**Lattice parameter a, density and Drude plasma energy for a set of crystals with the fluorite structure**

Using VASP with PBEsol, we calculated the lattice parameter a, density and Drude plasma energy of 6 crystals with the fluorite structure. Here are the numbers.

```json
[
  {"crystal": "NiRu2", "a (Å)": 5.5284, "density (g/cm³)": 10.254, "Drude plasma energy (eV)": 7.16},
  {"crystal": "ScH2", "a (Å)": 4.7283, "density (g/cm³)": 2.951, "Drude plasma energy (eV)": 4.79},
  {"crystal": "HfBr2", "a (Å)": 6.5136, "density (g/cm³)": 8.131, "Drude plasma energy (eV)": 3.16},
  {"crystal": "ScI2", "a (Å)": 7.2267, "density (g/cm³)": 5.258, "Drude plasma energy (eV)": 2.54},
  {"crystal": "ScCl2", "a (Å)": 6.2663, "density (g/cm³)": 3.127, "Drude plasma energy (eV)": 2.53},
  {"crystal": "ScBr2", "a (Å)": 6.6697, "density (g/cm³)": 4.584, "Drude plasma energy (eV)": 2.48}
]
```

Of all the crystals listed, NiRu2 has the highest Drude plasma energy at 7.16 eV, while ScBr2 has the lowest at 2.48 eV. The lattice parameter a and the Drude plasma energy mostly move in opposite directions here. A crystal with a larger lattice parameter a usually has a lower Drude plasma energy. One exception is NiRu2 compared with ScH2: NiRu2 has the larger lattice parameter a of the two (5.5284 Å against 4.7283 Å), yet its Drude plasma energy is higher (7.16 eV against 4.79 eV). We can follow one group of the periodic table in the series ScCl2 2.53 eV, ScBr2 2.48 eV, ScI2 2.54 eV. The Drude plasma energy shows no steady trend along it.